### Calculated maximum zone-centre phonon frequency without LO shift, shear modulus, bulk modulus and minimum optical phonon frequency for crystals that contain titanium

Below, the maximum zone-centre phonon frequency without LO shift, shear modulus, bulk modulus and minimum optical phonon frequency of 10 crystals that contain titanium are shown. These values were obtained from PET-OMat-S calculations in UPET 0.3.1.

\begin{tabular}{lrrrrr}
\hline
crystal & structure & max. phonon at Γ, no LO shift (cm⁻¹) & shear modulus (GPa) & bulk modulus (GPa) & min. optical phonon at Γ (cm⁻¹) \\
\hline
TiTa3Ru4 & Cmmm & 257 & 78 & 236.92 & 79 \\
TiFeB2 & Pmn2\_1 & 803 & 167 & 217.41 & 230 \\
TiVCo2Si2 & Pmc2\_1 & 465 & 97 & 188.67 & 135 \\
Ti3Si3N8 & P-6 & 931 & 58 & 179.93 & 126 \\
TiSiC2 & P-4m2 & 732 & 49 & 172.67 & 242 \\
Hf4TiB5 & Immm & 563 & 68 & 167.12 & 79 \\
Ti2W2Si3Ge & Pm & 408 & 73 & 156.83 & 82 \\
ZrTiW2Si4 & Pmm2 & 417 & 49 & 156.43 & 43 \\
Ti3NiSi8 & Pm-3m & 395 & 29 & 103.36 & -110 \\
KTiAsCl2 & P-6m2 & 252 & 9 & 33.45 & 73 \\
\hline
\end{tabular}

When the crystals are compared, a higher maximum zone-centre phonon frequency without LO shift is usually matched by a higher minimum optical phonon frequency. Against this tendency, the minimum optical phonon frequency of ZrTiW2Si4 (43 cm⁻¹) is lower than that of TiTa3Ru4 (79 cm⁻¹), although ZrTiW2Si4 has a higher maximum zone-centre phonon frequency without LO shift (417 cm⁻¹ against 257 cm⁻¹). At the top of the range in minimum optical phonon frequency stands TiSiC2, with 242 cm⁻¹. At the bottom stands Ti3NiSi8, with −110 cm⁻¹.

Negative values in the table stand for imaginary frequencies. Where such a value appears, the structure is not stable in the form given.